## Computed effective electron mass and band gap for crystals that contain nitrogen

We calculate effective electron mass and band gap for 8 crystals that contain nitrogen with BLYP, running VASP, and list the results below. We take structures that were relaxed beforehand with r2SCAN, not with the method of these calculations. The column of mean atomic mass comes from the chemical formula alone.

| crystal | electron mass (mₑ) | band gap (eV) | mean atomic mass (u) |
|---|---|---|---|
| SiGe3N4O2 (P1) | 0.39 | 3.440 | 33.40 |
| SiGe5N8 (Pm) | 0.30 | 2.648 | 35.95 |
| Ge3N4 (Fd-3m) | 0.33 | 2.286 | 39.13 |
| Sc3In2N5 (Immm) | 0.32 | 1.066 | 43.45 |
| HfGe2N4 (spinel) | 0.70 | 2.471 | 54.25 |
| Hf2GeN4 (Imma) | 0.46 | 1.023 | 69.38 |
| Hf5GeN8 (R-3m) | 0.28 | 0.710 | 76.94 |
| Hf3N4 (Fd-3m) | 0.28 | 0.964 | 84.50 |

The table shows the mean atomic mass mostly running against the band gap: larger band gap, lower mean atomic mass. HfGe2N4 and Ge3N4 do not fit the tendency. With the larger band gap (2.471 eV against 2.286 eV), HfGe2N4 still has the higher mean atomic mass (54.25 u against 39.13 u).